### Crystals that contain zinc: calculated mean nearest-neighbour distance and band gap

Calculations with the unnamed plane-wave code at the PBE0+SOC level yielded the mean nearest-neighbour distance and band gap reported below for 9 crystals that contain zinc.

```
crystal             mean nearest-neighbour distance (Å)  band gap (eV)
Zn3Hg2SeS4 (I-4m2)                                2.428            1.9
Zn3Cd2SeS4 (I-4m2)                                2.426            2.9
Mg2Zn3SeS4 (I-4m2)                                2.397            4.1
TiZn2PbO6 (R3)                                    1.960            4.2
Zn3Be2SeS4 (I-4m2)                                2.251            4.5
TiZn2GeO6 (R3)                                    1.892            5.2
TiZn2SnO6 (R3)                                    1.951            5.3
HfTiZn2O6 (R3)                                    1.956            5.6
ZrTiZn2O6 (R3)                                    1.956            5.7
```

In general, a larger band gap goes along with a smaller mean nearest-neighbour distance in this set. Not all pairs follow the trend. For ZrTiZn2O6, the band gap is larger than for TiZn2GeO6 (5.7 eV against 5.2 eV), while the mean nearest-neighbour distance of ZrTiZn2O6 (1.956 Å) is larger than that of TiZn2GeO6 (1.892 Å). The band gap ranges from 1.9 eV for Zn3Hg2SeS4 to 5.7 eV for ZrTiZn2O6.